Calculations with PBEsol in VASP 6.6.1 gave the heat capacity at 300 K, longitudinal speed of sound and entropy at 298 K of 11 crystals of space group I-4. These values are collected in the table.

```
crystal     isobaric heat capacity at 300 K (J/(K·mol of atoms))  longitudinal speed of sound (km/s)  entropy at 298 K (J/(K·mol of atoms))
HfSnTe4                                                       24                                1.95                                  52.63
In2CdTe4                                                      24                                2.78                                  47.31
LiGa2AgTe4                                                    24                                3.28                                  41.37
AlInCu2Te4                                                    24                                3.84                                  40.51
ZnIn2Se4                                                      24                                3.30                                  39.96
LiGa2CuTe4                                                    24                                3.52                                  39.25
In2CdS4                                                       23                                3.41                                  34.36
BaW2PbO8                                                      20                                3.67                                  27.02
Ba2WMoO8                                                      20                                4.10                                  25.59
BaSrMo2O8                                                     20                                4.64                                  24.05
SnSiO4                                                        17                                3.32                                  20.41
```

Crystals with a higher longitudinal speed of sound mostly have a lower entropy at 298 K. Check AlInCu2Te4 and SnSiO4 for yourself. AlInCu2Te4 has the higher longitudinal speed of sound (3.84 km/s, against 3.32 km/s for SnSiO4), yet its entropy at 298 K (40.51 J/(K·mol of atoms)) is higher than that of SnSiO4 (20.41 J/(K·mol of atoms)). Of the crystals listed, 3 contain barium. Their longitudinal speed of sound averages 4.14 km/s, against 3.17 km/s for the others.